Each row of the table is one of 11 crystals of space group P4mm that contain nitrogen. The columns hold minimum optical phonon frequency, maximum zone-centre phonon frequency without LO shift and lattice parameter a, and these were computed in UPET 0.3.1 with PET-MAD-S 1.6.

```
crystal     min. optical phonon at Γ (cm⁻¹)  max. phonon at Γ, no LO shift (cm⁻¹)   a (Å)
ScAl2GaN4                            151.61                                 779.2  2.9968
YSc2InN4                             113.84                                 607.8  3.2885
HfTi2NbN4                             85.42                                 599.6  3.0933
Ba2VSbN4                              82.34                                 842.5  4.0862
Zr3Nb3C2N4                            69.58                                 606.8  3.2079
Ba2Zr2N3F3                            61.16                                 852.6  4.3265
Ta3WMo4N4                             57.87                                 636.2  3.0752
Ba2VBiN4                              38.53                                 863.0  4.0874
In3Au3P2N2                           -77.81                                 543.5  4.2333
Sc3Al2InN6                          -120.65                                 814.0  3.1279
Sc2AlInN4                           -181.21                                 762.4  3.1601
```

We find no clear trend connecting minimum optical phonon frequency and lattice parameter a for these crystals. Read the negative entries with care. Each one marks an imaginary frequency, so the structure, as given, is not stable.